The table holds change in volume per atom and distance to the site's neighbours for 12 point defects in crystals that contain sulfur. The values come from AM05 calculations run in SIESTA.

| crystal | crystal structure | defect | change in volume (%) | mean distance to neighbours (Å) |
|---|---|---|---|---|
| AgPTeS | Cc | 25% As | -5.2 | 2.3978 |
| HgS | P6_3mc | 16.7% Ga | -1.6 | 2.4690 |
| Na2AgBi3S6 | C2/m | Zn-doped, cell of 24 atoms | -3.8 | 2.5987 |
| NaCrS2 | R-3m | 25% P | -0.5 | 2.4334 |
| LuSF | R-3m | 12.5% Zr | -1.7 | 2.6034 |
| MgHgS2 | R3m | 7.14% N, +1.5% biaxial strain in the (0001) plane | -1.9 | 2.0902 |
| Cu2ZnSnS4 | I-4 | Y-doped, cell of 32 atoms | 0.8 | 2.5721 |
| AgGaS2 | I-42d | 12.5% Zn | 0.4 | 2.3783 |
| CuInS2 | I-42d | 10% Pt | 0.6 | 2.3561 |
| Rb2GeS3 | C2/m | 16.7% Br | 4.5 | 2.9680 |
| PbS | rock salt | 25% Au | -2.6 | 2.9470 |
| CdS | zinc blende | N-doped, cell of 32 atoms | -2.9 | 2.1708 |

The largest distance to the site's neighbours in the table belongs to Rb2GeS3 with 16.7% Br (2.9680 Å), the smallest to MgHgS2 with 7.14% N (2.0902 Å). Change in volume per atom does not follow distance to the site's neighbours in any clear way across these crystals. The distance to the site's neighbours hardly separates Rb2GeS3 with 16.7% Br (2.9680 Å) from PbS with 25% Au (2.9470 Å). Their change in volume per atom does: 4.5 % against -2.6 %.